The following entries cover 17 crystals that contain potassium. Their band gaps are calculated values, obtained with PBEsol in FLEUR. Structural relaxation had been carried out earlier with PBE. The column of mean atomic mass is fixed by the formula of each crystal and is not a computed result. Band gaps calculated with PBEsol are usually smaller than measured ones.

| crystal | structure | band gap (eV) | mean atomic mass (u) |
|---|---|---|---|
| K2PtBr6 | Fm-3m | 1.10 | 83.6 |
| KBiS2 | R-3m | 1.35 | 78.0 |
| KAgPbN2 | P-4m2 | 0.00 | 76.4 |
| K2Cd2SbP | P3m1 | 0.00 | 76.0 |
| KSrBr3 | P4/mbm | 3.87 | 73.3 |
| KLuS2 | R-3m | 2.23 | 69.5 |
| K3Bi2PS6 | P-3m1 | 0.00 | 63.2 |
| KLaHf2O6 | P4/mmm | 3.36 | 63.1 |
| K2PtCl6 | Fm-3m | 1.74 | 54.0 |
| KScHf2O6 | Pmm2 | 3.56 | 53.7 |
| KTaO3 | R-3 | 4.48 | 53.6 |
| KLaSi4 | Pmmm | 0.00 | 48.4 |
| KLaZrTiO6 | P2/m | 2.07 | 41.3 |
| KNbO3 | cubic perovskite | 1.46 | 36.0 |
| KNbH3 | cubic perovskite | 0.00 | 27.0 |
| K2FeCuH6 | P4/mmm | 0.00 | 20.4 |
| K2LiFeH6 | P4/mmm | 0.00 | 14.7 |

K2PtCl6 and KTaO3 have almost the same mean atomic mass (54.0 u and 53.6 u), but their band gaps differ clearly: 1.74 eV against 4.48 eV. Sorting the crystals by mean atomic mass leaves the band gap without any clear pattern. Splitting the table gives a mean band gap of 2.99 eV for the 5 crystals that contain oxygen and of 0.86 eV for all others.